## Sheets that contain sulfur: interlayer binding energy, layer spacing and mean nearest-neighbour distance

For 8 sheets that contain sulfur, the interlayer binding energy, layer spacing and mean nearest-neighbour distance were computed at the MACE-MPA-0+D3(BJ) level in MACE and are listed here.

| crystal | form | binding energy of the two layers (J/m²) | layer spacing (Å) | mean nearest-neighbour distance (Å) |
|---|---|---|---|---|
| Ga2SeS | parallel, S over a hollow | 0.31 | 8.0450 | 2.410 |
| SiSnCS | turned 180°, Sn over Sn | 0.24 | 7.4044 | 2.000 |
| SnS2 | parallel, S over a deeper S | 0.40 | 5.5564 | 2.577 |
| WS2 | parallel, S over W | 0.61 | 6.0070 | 2.408 |
| MoS2 | parallel, S over S | 0.40 | 6.5024 | 2.410 |
| InS | parallel, S over a hollow | 0.31 | 8.2744 | 2.535 |
| WSeS | turned 180°, S over W | 0.52 | 6.5272 | 2.453 |
| GaInS2 | parallel, S over S | 0.21 | 8.4849 | 2.451 |

Sorting the crystals by interlayer binding energy did not bring the mean nearest-neighbour distance into any clear order. SnS2 came out with the largest mean nearest-neighbour distance, 2.577 Å, while SiSnCS had the smallest mean nearest-neighbour distance, 2.000 Å.